Calculated formation energy and mean nearest-neighbour distance of crystals that contain aluminium

This table contains calculated formation energy and mean nearest-neighbour distance for 9 crystals that contain aluminium. Method: MACE-MPA-0. Code: MACE 0.3.16.

| crystal | structure | formation energy (eV/atom) | mean nearest-neighbour distance (Å) |
|---|---|---|---|
| ScAl4BN6 | P3m1 | −1.2074 | 1.8363 |
| Al3Ga5N8 | P3m1 | −0.8774 | 1.9306 |
| AlSbO3 | R-3c | −2.0477 | 2.0131 |
| NdAlO3 | cubic perovskite | −3.3871 | 2.0437 |
| Sc3Al3Ga2N8 | Cm | −1.1373 | 2.0524 |
| AlGaSbN | P222_1 | −0.2573 | 2.1481 |
| Al3Ga3As4P2 | P-4m2 | −0.4485 | 2.4341 |
| Al4Ru3 | Cm | −0.4401 | 2.5125 |
| Al3CuPtIr | P4mm | −0.7019 | 2.5977 |

Crystals with a higher formation energy tend to have a larger mean nearest-neighbour distance. An exception is AlGaSbN: its formation energy is higher than that of Al3CuPtIr (−0.2573 eV/atom against −0.7019 eV/atom), yet its mean nearest-neighbour distance is smaller (2.1481 Å against 2.5977 Å). Within the table, the 4 crystals that contain gallium show a mean formation energy of −0.6801 eV/atom, compared with −1.5568 eV/atom for those that do not.